## Films that contain germanium and their calculated minimum direct gap, ionisation energy and electron affinity

For 20 films that contain germanium, the minimum direct gap, ionisation energy and electron affinity given in the table were obtained from HSE06@PBE calculations performed with GPAW. All calculations were carried out on structures that had been relaxed beforehand using PBEsol.

| crystal | crystal structure | film | minimum direct gap (eV) | ionisation energy (eV) | electron affinity (eV) |
|---|---|---|---|---|---|
| GeC(10-10) | wurtzite | 5.6 Å, H-capped | 4.0 | 5.1 | 1.168 |
| Ge2SnC3(010) | Imm2 | 5.0 Å, H-capped | 3.5 | 4.9 | 1.472 |
| Li2GeO3(110) | Cmc2_1 | 4.8 Å | 5.1 | 7.3 | 2.167 |
| SiGe(11-20) | wurtzite | 3.9 Å, H-capped | 4.1 | 5.9 | 2.264 |
| Si5Ge(100) | I-4m2 | 3.9 Å, H-capped | 2.9 | 5.5 | 2.593 |
| Si2Ge3Sn(100) | I-4m2 | 4.0 Å, H-capped | 2.1 | 5.0 | 2.899 |
| MgGeO3(001) | C2/c | 5.1 Å | 4.7 | 7.7 | 3.151 |
| Si4GeSn(010) | Imm2 | 8.0 Å, H-capped | 1.5 | 4.8 | 3.304 |
| SiGe3(10-10) | P6_3mc | 13.7 Å, H-capped | 1.2 | 4.7 | 3.419 |
| Si3Ge(010) | Imm2 | 19.2 Å, H-capped | 1.1 | 4.7 | 3.605 |
| GeSnSeS(11-20) | R3m | 4.0 Å | 1.9 | 5.2 | 3.609 |
| SiGeN2O(010) | Cc | 11.3 Å | 3.9 | 7.5 | 3.631 |
| GeSnTe2(010) | Cm | 4.3 Å | 1.1 | 4.6 | 3.635 |
| Ge2TeS(11-20) | R3m | 4.0 Å | 1.5 | 5.2 | 3.726 |
| GeTe(11-20) | R3m | 4.2 Å | 1.0 | 4.5 | 3.745 |
| Si3GeC2(100) | C2 | 5.0 Å | 0.8 | 4.5 | 3.880 |
| Ge2SnTe3(010) | Cm | 6.4 Å | 0.9 | 4.8 | 3.922 |
| Ge4Sn2Te3Se3(010) | Cm | 18.8 Å | 0.7 | 4.6 | 3.984 |
| GeSe2(110) | I-42d | 8.2 Å | 2.4 | 6.7 | 4.295 |
| Zn2GeO4(110) | I-42d | 12.6 Å | 3.9 | 9.0 | 5.165 |

Across the table, the minimum direct gap generally follows the ionisation energy: where the ionisation energy is higher, the minimum direct gap is usually larger too. Not all pairs follow the trend. For GeSe2(110), the ionisation energy is higher than for GeC(10-10) (6.7 eV against 5.1 eV), while the minimum direct gap of GeSe2(110) (2.4 eV) is smaller than that of GeC(10-10) (4.0 eV). A further exception concerns GeSnSeS(11-20) and Ge2SnC3(010): although GeSnSeS(11-20) has the higher ionisation energy (5.2 eV against 4.9 eV), its minimum direct gap of 1.9 eV is smaller than the 3.5 eV found for Ge2SnC3(010). A mean ionisation energy of 7.9 eV is found for the 4 crystals that contain oxygen, against 5.0 eV for the remaining crystals. A similar ionisation energy, 5.1 eV for GeC(10-10) and 5.0 eV for Si2Ge3Sn(100), does not imply a similar minimum direct gap: the values are 4.0 eV and 2.1 eV.